For 11 gallium-doped crystals, the change in volume per atom and distance to the site's neighbours given below were calculated with PBEsol using CP2K.

```
crystal   crystal structure                                                                defect  change in volume (%)  mean distance to neighbours (Å)
CaSb2                  Cmcm                                            Ga-doped, cell of 24 atoms                  -0.9                           3.0962
Cd2SnSe3              P-3m1                                            Ga-doped, cell of 24 atoms                  -2.3                           2.8766
Ge                 P6_3/mmc                                            Ga-doped, cell of 32 atoms                  -0.5                           2.4440
Au5Sn                   R32                                            Ga-doped, cell of 24 atoms                   0.2                           2.9400
Ti5Si3             P6_3/mcm                                            Ga-doped, cell of 32 atoms                   0.5                           2.7286
AlInAsP                Pmm2                                            Ga-doped, cell of 24 atoms                  -0.1                           2.4186
AlInSbAs               P3m1                                            Ga-doped, cell of 36 atoms                  -0.1                           2.6191
InAgSe2               I-42d                                            Ga-doped, cell of 40 atoms                  -1.1                           2.4581
SiGe                    R3m  Ga-doped, +2.4% biaxial strain in the (0001) plane, cell of 32 atoms                   0.1                           2.4523
Si7Ge                    Pm                                            Ga-doped, cell of 32 atoms                   0.3                           2.4089
W2B                  I4/mcm                                            Ga-doped, cell of 24 atoms                   3.1                           2.4754
```

Among these crystals the distance to the site's neighbours is largest for Ga-doped CaSb2 (3.0962 Å) and smallest for Ga-doped Si7Ge (2.4089 Å). Here distance to the site's neighbours gives no clear indication of change in volume per atom. For the 3 crystals that contain germanium, the mean distance to the site's neighbours is 2.4351 Å, against 2.7016 Å for the others. The distance to the site's neighbours of Ga-doped InAgSe2 (2.4581 Å) is close to that of Ga-doped W2B (2.4754 Å), while the change in volume per atom is -1.1 % and 3.1 % respectively.